The table lists the Poisson's ratio, Debye temperature and heat capacity at 300 K of 16 crystals of space group C2/m. All values were calculated with PET-OMAD-S in UPET.

| crystal | Poisson's ratio | elastic Debye temperature (K) | isobaric heat capacity at 300 K (J/(K·mol of atoms)) |
|---|---|---|---|
| ScAlN2 | 0.302 | 701.51 | 17.61 |
| Sc2Si2O7 | 0.314 | 669.55 | 16.93 |
| Ga2O3 | 0.307 | 533.94 | 18.81 |
| AlNi | 0.300 | 500.52 | 22.56 |
| Ca2MgC3N6 | 0.368 | 439.25 | 17.12 |
| NbAs2 | 0.249 | 396.94 | 23.53 |
| NaLi2Y3S6 | 0.236 | 354.92 | 24.38 |
| Na3ScIn2S6 | 0.250 | 347.60 | 23.87 |
| Ba3SrLi4P4 | 0.197 | 319.98 | 23.25 |
| Mg3As2 | 0.303 | 318.32 | 23.77 |
| TaSb2 | 0.226 | 306.76 | 24.21 |
| BaMg2SbAs | 0.227 | 268.68 | 24.17 |
| Ca6AsP2I3 | 0.238 | 255.39 | 24.54 |
| Ca6As2PI3 | 0.235 | 245.50 | 24.68 |
| BaSrCd4As4 | 0.265 | 234.62 | 24.75 |
| YTlTeS | 0.259 | 200.77 | 24.55 |

As a rule, the heat capacity at 300 K is lower in the crystals whose Debye temperature is higher. The rule is not strict. NaLi2Y3S6 has a higher Debye temperature than Mg3As2 (354.92 K against 318.32 K). Yet its heat capacity at 300 K is higher: 24.38 J/(K·mol of atoms) against 23.77 J/(K·mol of atoms). Take the 3 crystals that contain scandium. Their heat capacity at 300 K is 19.47 J/(K·mol of atoms) on average. The remaining crystals average 23.10 J/(K·mol of atoms).